Below you will find 10 crystals of space group Cm. Their density and band gap were computed with r2SCAN+D3(BJ) in VASP.

```
crystal     density (g/cm³)  band gap (eV)
GaB4As2N3               3.7           0.97
Al5In3Se8               4.4           1.48
GaInSe2                 5.3           1.00
ZrSn3Se8                5.7           0.00
GaSbTeSe2               6.0           0.00
BiAs3Te5Se              6.5           0.23
Mo2TeSe2S               6.7           0.54
W4SeS7                  7.9           1.11
NbWTe4                  8.4           0.00
W3Se5S                  8.9           1.09
```

In this table there is no clear relation between band gap and density. The density ranges from 3.7 g/cm³ for GaB4As2N3 up to 8.9 g/cm³ for W3Se5S. The 3 crystals that contain tungsten have a mean density of 8.4 g/cm³. For the others the mean is 5.5 g/cm³.